**Results for crystals that contain iridium: mean nearest-neighbour distance, maximum zone-centre phonon frequency without LO shift, density and formation energy**

All values in the table were calculated with SevenNet-l3i5 using SevenNet. They cover the mean nearest-neighbour distance, maximum zone-centre phonon frequency without LO shift, density and formation energy of 9 crystals that contain iridium.

| crystal | mean nearest-neighbour distance (Å) | max. phonon at Γ, no LO shift (cm⁻¹) | density (g/cm³) | formation energy (eV/atom) |
|---|---|---|---|---|
| IrRu (WC type) | 2.70 | 196 | 17.1 | −0.0304 |
| Pd2IrRuGe2 (P-6m2) | 2.57 | 243 | 12.2 | −0.1883 |
| IrSi (P2_13) | 2.52 | 287 | 13.6 | −0.5957 |
| Cr6PdIr (P-6m2) | 2.50 | 299 | 10.0 | 0.0189 |
| PtIr3SiGe3 (Pm) | 2.48 | 344 | 13.3 | −0.4523 |
| TiNi2IrSi4 (Pm) | 2.42 | 445 | 7.5 | −0.4942 |
| CoNi2IrSi8 (P2/m) | 2.33 | 369 | 6.0 | −0.4337 |
| Mn6CoIrN2 (Fm-3m) | 2.07 | 625 | 9.1 | −0.1031 |
| NbIr2RuO8 (Cmm2) | 1.99 | 721 | 8.7 | −1.2844 |

The highest density belongs to IrRu and the lowest density to CoNi2IrSi8. A larger mean nearest-neighbour distance mostly goes with a higher density. Compare TiNi2IrSi4 and Mn6CoIrN2: mean nearest-neighbour distance 2.42 Å and 2.07 Å, density 7.5 g/cm³ and 9.1 g/cm³. Despite the larger mean nearest-neighbour distance, TiNi2IrSi4 has the lower density. Whether every crystal here can be synthesised is not established by the calculations, and some are purely hypothetical.